The table lists the minimum optical phonon frequency, maximum zone-centre phonon frequency without LO shift, lattice parameter a and formation energy of 14 crystals of space group P-6m2 that contain selenium, as calculated with PET-OMat-S+D3(BJ) in UPET 0.3.1.

| crystal | min. optical phonon at Γ (cm⁻¹) | max. phonon at Γ, no LO shift (cm⁻¹) | a (Å) | formation energy (eV/atom) |
|---|---|---|---|---|
| GaSe | 19 | 300 | 3.7779 | −0.5573 |
| Ga2TeSe | 19 | 287 | 3.9377 | −0.4086 |
| GaTlSeS | 17 | 307 | 3.8593 | −0.3529 |
| Ba3Se2S | 31 | 238 | 4.5352 | −2.0686 |
| InSe | 19 | 221 | 4.0464 | −0.4895 |
| WMoSe4 | 24 | 347 | 3.2778 | −0.6201 |
| WMo3Se2S6 | 18 | 459 | 3.1807 | −0.8912 |
| GaInSe2 | 19 | 286 | 3.9032 | −0.5056 |
| GaInSeS | 19 | 316 | 3.8127 | −0.5499 |
| La2Se2S | −58 | 322 | 4.5849 | −1.8082 |
| Al2TeSe | 20 | 447 | 3.9088 | −0.4361 |
| Mg3Se2S | −35 | 372 | 3.7351 | −1.3057 |
| Sr3Se2S | 37 | 266 | 4.2716 | −2.1168 |
| Ga2SeS | 20 | 337 | 3.6878 | −0.6294 |

- Crystals with a larger lattice parameter a mostly have a lower maximum zone-centre phonon frequency without LO shift.
- Not all crystals follow this pattern. For La2Se2S, the lattice parameter a is 4.5849 Å and thus larger than the 3.9032 Å of GaInSe2, while the maximum zone-centre phonon frequency without LO shift of La2Se2S (322 cm⁻¹) is higher than that of GaInSe2 (286 cm⁻¹).
- Of the listed crystals, La2Se2S has the largest lattice parameter a, at 4.5849 Å, and WMo3Se2S6 the smallest, at 3.1807 Å.

In the phonon table, negative frequencies are used to denote imaginary modes. Their presence indicates that the structure is not stable in this form. Calculations of this kind leave open whether all of these crystals can be made, and some of them exist only on paper.